## Table of minimum direct gap and electron affinity for films with (11-20) faces

This table summarises the minimum direct gap and electron affinity of 8 films with (11-20) faces. Each value comes from an HSE03 calculation run in the unnamed plane-wave code. Structural relaxation was carried out separately, using PBEsol, before the properties were calculated.

| crystal | crystal structure | film | minimum direct gap (eV) | electron affinity (eV) |
|---|---|---|---|---|
| ScZnGaO4(11-20) | R3m | 8.2 Å | 4.00 | 2.806 |
| AlBiO3(11-20) | R-3 | 10.1 Å | 3.66 | 3.012 |
| ScInO3(11-20) | R3c | 5.4 Å | 3.16 | 4.142 |
| ScAlGaN3(11-20) | P3m1 | 4.8 Å | 2.31 | 2.723 |
| Li2NbBiO6(11-20) | R-3 | 10.4 Å | 2.10 | 6.033 |
| ZnCdO2(11-20) | P3m1 | 8.4 Å | 1.93 | 4.513 |
| AlIn4As2P3(11-20) | R3m | 6.2 Å | 1.12 | 4.543 |
| AlGa4P5(11-20) | R3m | 5.8 Å | 1.01 | 4.966 |

The minimum direct gap ranges from 1.01 eV for AlGa4P5(11-20) to 4.00 eV for ScZnGaO4(11-20). On the whole, the minimum direct gap tends to fall as the electron affinity rises. AlBiO3(11-20) and ScAlGaN3(11-20) go against this tendency. AlBiO3(11-20) has the larger electron affinity (3.012 eV against 2.723 eV), yet its minimum direct gap is larger (3.66 eV against 2.31 eV). Another such case is Li2NbBiO6(11-20). Its electron affinity is larger than that of AlIn4As2P3(11-20) (6.033 eV and 4.543 eV respectively), yet its minimum direct gap is larger (2.10 eV as opposed to 1.12 eV). The mean minimum direct gap is 2.97 eV among the 5 crystals that contain oxygen and 1.48 eV among the rest.